# Table of density, formation energy and lattice parameter a for crystals of space group P4mm that contain tungsten

GPAW was used with LDA to calculate the density, formation energy and lattice parameter a of 6 crystals of space group P4mm that contain tungsten. The table gives the results. Mean atomic mass depends only on the formula. It is not a result of the calculations.

```
crystal      density (g/cm³)  mean atomic mass (u)  formation energy (eV/atom)  a (Å)
TaNb2Ru2W              13.46                125.46                     -0.1905  3.149
TaWSi2Ge2              10.92                 94.37                     -0.2909  3.259
WMoSi2Ge2               9.62                 80.20                     -0.3012  3.231
WMoSi3Ge                8.96                 72.78                     -0.4056  3.206
Ti2TaAl10W3             7.66                 68.63                     -0.1995  3.817
Ti2NbAl10W3             7.04                 63.12                     -0.2261  3.816
```

The density tends to fall as the lattice parameter a rises. It is mostly lower where the lattice parameter a is larger. Check TaWSi2Ge2 and WMoSi3Ge for yourself. TaWSi2Ge2 has the larger lattice parameter a (3.259 Å, against 3.206 Å for WMoSi3Ge), yet its density (10.92 g/cm³) is higher than that of WMoSi3Ge (8.96 g/cm³). 3 crystals in the table contain germanium. Their mean lattice parameter a is 3.232 Å. The others average 3.594 Å.

Some of these crystals exist only on paper. Calculations of this kind do not show which can be made.